Below are 11 crystals that contain indium. The columns give their formation energy and volume per atom. These values come from PBE+D3(BJ) calculations in VASP. The mean atomic mass is not a calculated result. It follows from the formula.

```
crystal,structure,mean atomic mass (u),formation energy (eV/atom),volume per atom (Å³)
InN,P-6m2,64.4,0.3614,15.8
InB2As3,P-3m1,60.2,0.2601,17.3
InCuNCl,R3m,57.0,0.0566,15.4
Ga3InSb4,P3m1,101.4,-0.0609,30.4
InBiSe,P3m1,134.3,-0.1576,27.6
InSb3Te5Se,Pm,119.7,-0.1840,30.2
AlGa2In3As3P3,P31m,69.0,-0.2239,24.1
InBi2SbTe4Se2,Cm,132.3,-0.2541,30.6
GaInTe2,Pm,109.9,-0.2755,32.4
Ga6In6Te2Se9S,P31m,87.7,-0.4474,27.8
InAgO2,P4mm,63.7,-0.5640,14.1
```

The volume per atom mostly grows with the mean atomic mass. A few crystals may break this pattern. Compare InBiSe with Ga3InSb4. The mean atomic mass is higher for InBiSe, at 134.3 u against 101.4 u. The volume per atom of InBiSe, 27.6 Å³, is nevertheless smaller than that of Ga3InSb4, 30.4 Å³. Consider the 4 crystals that contain tellurium. On average their volume per atom is 30.2 Å³. The other crystals average 20.7 Å³.